**Calculated elastic constant C33, elastic constant C44, maximum zone-centre phonon frequency without LO shift and elastic constant C13 of crystals of four elements**

Here are the elastic constant C33, elastic constant C44, maximum zone-centre phonon frequency without LO shift and elastic constant C13 I calculated for 10 crystals of four elements, using SevenNet-l3i5+D3(BJ) as implemented in SevenNet.

| crystal | C33 (GPa) | C44 (GPa) | max. phonon at Γ, no LO shift (cm⁻¹) | C13 (GPa) |
|---|---|---|---|---|
| GaInCu2O4 (P-3m1) | 418.47 | 24.8 | 712.62 | 112 |
| Zn2SiSnO6 (R3) | 284.38 | 94.3 | 736.52 | 129 |
| HfTiZn2O6 (R3) | 247.39 | 67.6 | 748.27 | 133 |
| SiGeSn2O8 (I-4) | 196.63 | 32.0 | 843.71 | 118 |
| LaYNb2O8 (I-4) | 174.40 | 34.2 | 773.42 | 74 |
| Na2NbBiO6 (R3) | 162.65 | 50.7 | 777.08 | 92 |
| Ba2Zr2Ti3O12 (R-3) | 131.88 | 56.0 | 729.01 | 72 |
| LaAgSeO (P3m1) | 127.80 | 6.6 | 273.16 | 35 |
| SnSb2Te2Se2 (R3m) | 50.29 | 25.1 | 183.63 | 35 |
| BiSbTeSe2 (R3m) | 33.79 | 22.8 | 179.80 | 24 |

The maximum zone-centre phonon frequency without LO shift ranges from 179.80 cm⁻¹ for BiSbTeSe2 up to 843.71 cm⁻¹ for SiGeSn2O8. The maximum zone-centre phonon frequency without LO shift and the elastic constant C13 broadly go together here, so that a higher maximum zone-centre phonon frequency without LO shift usually comes with a higher elastic constant C13. Na2NbBiO6 and Zn2SiSnO6 go against the trend. With a maximum zone-centre phonon frequency without LO shift of 777.08 cm⁻¹, Na2NbBiO6 lies above Zn2SiSnO6 at 736.52 cm⁻¹, while its elastic constant C13 is lower, at 92 GPa against 129 GPa. A further case is SiGeSn2O8 set against HfTiZn2O6. Even though the maximum zone-centre phonon frequency without LO shift of SiGeSn2O8 (843.71 cm⁻¹) is higher than that of HfTiZn2O6 (748.27 cm⁻¹), its elastic constant C13 is lower, at 118 GPa compared with 133 GPa for HfTiZn2O6. A similar maximum zone-centre phonon frequency without LO shift does not guarantee a similar elastic constant C13: Zn2SiSnO6 and Ba2Zr2Ti3O12 have maximum zone-centre phonon frequencies without LO shift of 736.52 cm⁻¹ and 729.01 cm⁻¹ but elastic constants C13 of 129 GPa and 72 GPa.